For 15 films that contain aluminium we calculated the minimum direct gap, ionisation energy and surface energy with PBEsol, using Quantum ESPRESSO. The results are collected in the table below.

| crystal | crystal structure | film | minimum direct gap (eV) | ionisation energy (eV) | surface energy (J/m²) |
|---|---|---|---|---|---|
| Sc4AlN5(110) | I4/mmm | 8.8 Å | 0.336 | 3.61 | 1.22 |
| Sc3AlIn2N6(100) | C2/m | 14.3 Å | 0.428 | 4.03 | 2.06 |
| YAl2InN4(11-20) | R3m | 6.3 Å | 0.535 | 4.30 | 1.71 |
| AlInAs2(11-20) | R3m | 6.2 Å | 0.535 | 5.18 | 0.68 |
| Al4CO4(010) | Cmc2_1 | 8.6 Å | 0.576 | 5.56 | 2.52 |
| Al3Ga2P5(010) | Cm | 5.8 Å | 0.620 | 5.59 | 1.01 |
| Sc3Al2N5(010) | Immm | 6.6 Å | 0.856 | 3.93 | 1.22 |
| Al4GaP5(100) | I-4 | 17.3 Å | 1.108 | 5.58 | 1.55 |
| Al5SbAs4(100) | I-4m2 | 8.2 Å | 1.124 | 5.01 | 0.74 |
| ScAlN2(001) | I4_1/amd | 6.3 Å | 1.460 | 3.86 | 1.53 |
| Al2GaInO6(10-10) | P-3m1 | 5.5 Å | 1.744 | 6.34 | 1.00 |
| GaAlN2(010) | Cm | 7.9 Å | 2.228 | 5.80 | 2.17 |
| AlGaAsN(11-20) | R3m | 3.6 Å | 2.318 | 5.65 | 0.28 |
| Al2PN(11-20) | R3m | 3.5 Å | 2.797 | 5.93 | 0.54 |
| ScAlMgO4(11-20) | R3m | 6.5 Å | 3.740 | 5.86 | 1.28 |

The largest minimum direct gap in the table belongs to ScAlMgO4(11-20), and the smallest minimum direct gap belongs to Sc4AlN5(110). The table shows a positive tendency between ionisation energy and minimum direct gap. A higher ionisation energy mostly comes with a larger minimum direct gap. A counterexample: AlInAs2(11-20) (ionisation energy 5.18 eV, minimum direct gap 0.535 eV) and ScAlN2(001) (ionisation energy 3.86 eV, minimum direct gap 1.460 eV). The ionisation energy of AlInAs2(11-20) is higher, yet its minimum direct gap is smaller. Compare Al3Ga2P5(010) (ionisation energy 5.59 eV) with AlGaAsN(11-20) (ionisation energy 5.65 eV). The ionisation energy is nearly the same, yet the minimum direct gap is 0.620 eV in one case and 2.318 eV in the other.